We calculated the lattice parameter a and density of states near the Fermi level of 10 crystals of space group P4/mmm that contain ruthenium. The method was LDA, and the program was Quantum ESPRESSO.

```
crystal    a (Å)  DOS within 0.2 eV of the Fermi level (states/eV per atom)
Pt3Ru     2.7154                                                       1.26
Nb3AlRu2  2.9595                                                       0.78
TaRu      3.0079                                                       0.97
RuMoN2    3.0148                                                       0.84
Ti2CuRu   3.0329                                                       0.95
TiRuCN    3.0333                                                       0.85
Ti2RuMo   3.0464                                                       0.77
Ti2AlRu   3.0830                                                       0.94
NiRuSi4   3.8156                                                       0.33
Al2Ru     4.1485                                                       0.35
```

The lattice parameter a of Al2Ru is the largest in this set, at 4.1485 Å. At the other end, Pt3Ru has a lattice parameter a of 2.7154 Å. Crystals with a larger lattice parameter a tend to have a lower density of states near the Fermi level. The trend is not strict. Compare Ti2CuRu with Nb3AlRu2. The lattice parameter a is 3.0329 Å for Ti2CuRu and 2.9595 Å for Nb3AlRu2. The density of states near the Fermi level, however, is 0.95 states/eV per atom for Ti2CuRu and 0.78 states/eV per atom for Nb3AlRu2, so that of Ti2CuRu is higher.